Volume per atom, formation energy and maximum atomic spin moment of crystals of space group Fm-3m that contain cobalt

For this table I ran VASP with PBE on 14 crystals of space group Fm-3m that contain cobalt and took their volume per atom, formation energy and maximum atomic spin moment from the output. I added the mean atomic mass for comparison, but it comes straight from the formula rather than from the calculations.

```
crystal,volume per atom (Å³),formation energy (eV/atom),mean atomic mass (u),max. spin moment of an atom (μB)
Mn3Co20B6,9.8,-0.17,48.6,3.0
Co21W2B6,9.8,-0.22,57.6,1.6
MnCo6O8,10.0,-0.81,35.8,2.7
ZnFe12Co10B6,10.1,-0.16,47.9,2.2
Sc2Co21B6,10.1,-0.26,48.0,1.6
Ti6Be15Co8,10.3,-0.33,30.8,0.0
V6Co16Si6Ge,11.4,-0.38,51.4,0.0
Ta6Co16Si7,12.0,-0.58,76.7,0.0
V6Co16Ge7,12.1,-0.14,60.6,0.0
Ta6Co16Ge7,12.6,-0.31,87.5,0.0
Nb6Co16Ge7,12.7,-0.30,69.3,0.1
Hf6Co16Ge7,13.2,-0.47,87.0,0.0
Zr6Ga7Co8Ni8,13.6,-0.47,68.2,0.0
Hf9In14Fe6Co,19.6,-0.21,120.3,0.0
```

- Where the mean atomic mass is higher, the volume per atom is mostly larger as well.
- I'd point out Co21W2B6 and Ti6Be15Co8 as a counterexample. Co21W2B6 has a mean atomic mass of 57.6 u and Ti6Be15Co8 one of 30.8 u, while their volumes per atom are 9.8 Å³ and 10.3 Å³, so the volume per atom of Co21W2B6 is smaller.
- The 4 crystals that contain boron have a mean volume per atom of 9.9 Å³. For the others it is 12.8 Å³.
- The series V6Co16Ge7 12.1 Å³, Nb6Co16Ge7 12.7 Å³, Ta6Co16Ge7 12.6 Å³ shows no steady trend in volume per atom down the group.